Table of volume per atom and density for crystals that contain zirconium

Here we list volume per atom and density for 8 crystals that contain zirconium. The calculations used LAK and were run in VASP.

| crystal | structure | volume per atom (Å³) | density (g/cm³) |
|---|---|---|---|
| ZrTiSi4 | Amm2 | 15.72 | 4.43 |
| ZrTiWSi6 | P2 | 14.74 | 6.15 |
| SrCaZr2O6 | P4/mmm | 14.38 | 4.69 |
| ZrHfO4 | I-4m2 | 14.35 | 6.44 |
| KSrZrNbO6 | F-43m | 13.79 | 4.90 |
| ZrC | rock salt | 13.36 | 6.41 |
| ZrHfC2 | P4/mmm | 13.01 | 9.37 |
| ZrNb3C4 | Cmmm | 12.05 | 7.20 |

Sorting by density roughly reverses the order by volume per atom. Crystals with a higher density mostly have a smaller volume per atom. ZrTiWSi6 is an exception. Its density is higher than that of SrCaZr2O6 (6.15 g/cm³ against 4.69 g/cm³). Yet its volume per atom is larger: 14.74 Å³ against 14.38 Å³. The atoms of ZrTiWSi6 take up more room than those of SrCaZr2O6. Yet ZrTiWSi6 is the denser one. The reason is mass. The mean atomic mass of ZrTiWSi6 is 54.6 u, against 40.6 u for SrCaZr2O6.